Table of volume per atom, elastic constant C11 and elastic constant C12 for crystals that contain germanium

This table collects calculated volume per atom, elastic constant C11 and elastic constant C12 for 8 crystals that contain germanium. The method throughout is PBE, and the program is GPAW.

```
crystal	volume per atom (Å³)	C11 (GPa)	C12 (GPa)
GeSnTeSe (R3m)	28.158	80	20
GeTe (R3m)	27.907	88	18
PtGe (zinc blende)	22.282	101	100
GeO2 (P4_12_12)	15.716	46	3
MgGeN2 (P3m1)	12.348	237	90
GeC (zinc blende)	12.297	315	108
Ni3Ge (Cu3Au type)	11.443	280	150
GeSiO3 (cubic perovskite)	9.455	325	171
```

The largest volume per atom in the table belongs to GeSnTeSe (28.158 Å³). The smallest volume per atom belongs to GeSiO3 (9.455 Å³). The elastic constant C11 and the volume per atom tend to run in opposite directions here. Where the elastic constant C11 is higher, the volume per atom is mostly smaller. GeTe and GeO2 show an exception. The elastic constant C11 is higher for GeTe (88 GPa, against 46 GPa for GeO2), yet the volume per atom of GeTe is larger: 27.907 Å³ against 15.716 Å³.